The table gives the density and mean nearest-neighbour distance calculated for 14 crystals that contain mercury. The calculations were performed with VASP 6.6.1 at the PBEsol level.

```json
[
  {"crystal": "Mg6HgO7", "structure": "I4/mmm", "density (g/cm³)": 5.229, "mean nearest-neighbour distance (Å)": 2.0843},
  {"crystal": "ZnHgSiSe2S2", "structure": "P-4", "density (g/cm³)": 5.382, "mean nearest-neighbour distance (Å)": 2.2911},
  {"crystal": "HgSnS2", "structure": "P-4m2", "density (g/cm³)": 5.467, "mean nearest-neighbour distance (Å)": 2.6174},
  {"crystal": "Al3InHg2Te8", "structure": "C2", "density (g/cm³)": 5.893, "mean nearest-neighbour distance (Å)": 2.6766},
  {"crystal": "ZnHgS2", "structure": "Pmn2_1", "density (g/cm³)": 6.196, "mean nearest-neighbour distance (Å)": 2.3737},
  {"crystal": "BaHg2Si2Te7", "structure": "Pc", "density (g/cm³)": 6.218, "mean nearest-neighbour distance (Å)": 2.6487},
  {"crystal": "MnHgTeSe", "structure": "P3m1", "density (g/cm³)": 6.593, "mean nearest-neighbour distance (Å)": 2.6252},
  {"crystal": "HgCdTe2", "structure": "I-42d", "density (g/cm³)": 6.848, "mean nearest-neighbour distance (Å)": 2.8154},
  {"crystal": "Hg3PbTe4", "structure": "P-43m", "density (g/cm³)": 7.291, "mean nearest-neighbour distance (Å)": 2.8748},
  {"crystal": "ZnHg2Te3", "structure": "C2", "density (g/cm³)": 8.251, "mean nearest-neighbour distance (Å)": 2.6860},
  {"crystal": "MnHgTe2", "structure": "P-3m1", "density (g/cm³)": 8.257, "mean nearest-neighbour distance (Å)": 2.8657},
  {"crystal": "Cd2Hg4Sn2Te7S", "structure": "I4/mmm", "density (g/cm³)": 8.360, "mean nearest-neighbour distance (Å)": 2.9255},
  {"crystal": "Hg2PbP2", "structure": "Cmcm", "density (g/cm³)": 9.599, "mean nearest-neighbour distance (Å)": 2.5707},
  {"crystal": "Hg5Se2S3", "structure": "R-3m", "density (g/cm³)": 9.759, "mean nearest-neighbour distance (Å)": 2.7583}
]
```

A tendency for the mean nearest-neighbour distance to be larger in crystals whose density is higher can be seen in the table. This tendency does not hold for Hg2PbP2 and HgCdTe2. Although Hg2PbP2 has the higher density of the two (9.599 g/cm³ against 6.848 g/cm³), its mean nearest-neighbour distance, 2.5707 Å, is smaller than that of HgCdTe2, 2.8154 Å. The mean nearest-neighbour distance ranges from 2.0843 Å for Mg6HgO7 to 2.9255 Å for Cd2Hg4Sn2Te7S.